# Crystals that contain gallium: mean nearest-neighbour distance and minimum optical phonon frequency

Here are mean nearest-neighbour distance and minimum optical phonon frequency for 10 crystals that contain gallium. The calculations used GFN1-xTB and were carried out in tblite 0.8.0.

<table>
<tr><th>crystal</th><th>structure</th><th>mean nearest-neighbour distance (Å)</th><th>min. optical phonon at Γ (cm⁻¹)</th></tr>
<tr><td>Ga5SbAs6</td><td>P3m1</td><td>2.499</td><td>−28.73</td></tr>
<tr><td>GaIn5As5N</td><td>P3m1</td><td>2.498</td><td>−28.71</td></tr>
<tr><td>Al3Ga4BiAs6</td><td>I-4m2</td><td>2.517</td><td>−28.55</td></tr>
<tr><td>Al2Ga2SbAs3</td><td>Cm</td><td>2.462</td><td>18.74</td></tr>
<tr><td>AlGa3TlAs5</td><td>R3m</td><td>2.496</td><td>21.28</td></tr>
<tr><td>Al2Ga5InP8</td><td>Cm</td><td>2.416</td><td>47.25</td></tr>
<tr><td>GaAs</td><td>Pa-3</td><td>2.444</td><td>52.46</td></tr>
<tr><td>Ga3AlAs4</td><td>I-42m</td><td>2.449</td><td>58.78</td></tr>
<tr><td>MgZnGa4O8</td><td>F-43m</td><td>2.039</td><td>66.00</td></tr>
<tr><td>Ga4As3P</td><td>P-43m</td><td>2.469</td><td>67.19</td></tr>
</table>

The mean nearest-neighbour distance ranges from 2.039 Å for MgZnGa4O8 to 2.517 Å for Al3Ga4BiAs6. A larger mean nearest-neighbour distance tends to go with a lower minimum optical phonon frequency.

Ga4As3P and Al2Ga5InP8 are one exception to this. The mean nearest-neighbour distance of Ga4As3P is larger (2.469 Å against 2.416 Å). Its minimum optical phonon frequency is higher (67.19 cm⁻¹ against 47.25 cm⁻¹). GaIn5As5N and AlGa3TlAs5 have nearly the same mean nearest-neighbour distance, 2.498 Å and 2.496 Å. Their minimum optical phonon frequencies differ clearly, at −28.71 cm⁻¹ and 21.28 cm⁻¹. In the phonon table, imaginary frequencies are listed with a minus sign. Any entry of this kind means the structure is not stable in this form.